# Computed minimum direct gaps for crystals that contain lead

Calculations with HSE06@PBE in GPAW 26.7.0 provided the minimum direct gaps of 15 crystals that contain lead, which are listed in the table below. The crystal structures used in these calculations had previously been relaxed with r2SCAN. The mean atomic mass requires no calculation, since it is determined by the formula alone.

```
crystal               mean atomic mass (u)  minimum direct gap (eV)
ZnPbF4 (Cmc2_1)                         58                    6.376
Cs4GePb3Br12 (Im-3m)                   109                    1.890
Cd2Pb3Se5 (C2/m)                       124                    1.583
SrZr2PbO6 (Pmm2)                        57                    4.826
ZrSnPb2O6 (Cm)                          72                    3.694
Na2SrPbS4 (I-42m)                       59                    2.729
Zn5PbTe6 (P3m1)                        108                    1.755
GePbTeS (R3m)                          110                    1.150
PbZrO3 (Cmcm)                           69                    3.128
WPb2TeO8 (I-4)                          71                    3.854
ZrAl2PbO6 (P4/mmm)                      45                    4.078
Cs2CdPbBr6 (P4/mmm)                    106                    2.672
Ag2GePbO4 (P-6m2)                       70                    2.359
CaPbO3 (I4/mcm)                         59                    0.960
CaZrHfPbO6 (F-43m)                      61                    4.691
```

The mean atomic mass and the minimum direct gap tend to move in opposite directions: where the mean atomic mass is higher, the minimum direct gap is mostly smaller. Cs2CdPbBr6 and CaPbO3 run against this tendency. Cs2CdPbBr6 has the higher mean atomic mass of the two (106 u and 59 u), while its minimum direct gap is larger (2.672 eV and 0.960 eV).